### Data brief: linear thermal expansion coefficient at 300 K and Poisson's ratio of crystals with the antifluorite structure

Below are linear thermal expansion coefficient at 300 K and Poisson's ratio of 10 crystals with the antifluorite structure. None of the values is measured. They were computed in Quantum ESPRESSO with PBE. Unlike the other columns, the mean atomic mass is taken from the formula.

```
crystal  linear thermal expansion at 300 K (×10⁻⁶/K)  Poisson's ratio  mean atomic mass (u)
Ca2Si                                             14           0.2266                  36.1
Mg2Si                                             15           0.1722                  25.6
Li2S                                              24           0.1801                  15.3
Li2Se                                             25           0.1897                  31.0
Li2Te                                             26           0.2114                  47.2
Na2S                                              27           0.2360                  26.0
Na2O                                              29           0.2291                  20.7
Rb2Te                                             31           0.2922                  99.5
Rb2S                                              31           0.2930                  67.7
K2O                                               35           0.3033                  31.4
```

The Poisson's ratio and the linear thermal expansion coefficient at 300 K tend to rise together. Crystals with a higher Poisson's ratio mostly have a larger linear thermal expansion coefficient at 300 K. The trend fails for Ca2Si and Li2S. By Poisson's ratio, Ca2Si is ahead: 0.2266 against 0.1801. By linear thermal expansion coefficient at 300 K, the result is smaller for Ca2Si: 14 ×10⁻⁶/K against 24 ×10⁻⁶/K.

Down one group: Li2S 0.1801, Li2Se 0.1897, Li2Te 0.2114. The Poisson's ratio rises at each step. A mean Poisson's ratio of 0.1937 holds for the 3 crystals that contain lithium. The remaining ones average 0.2503.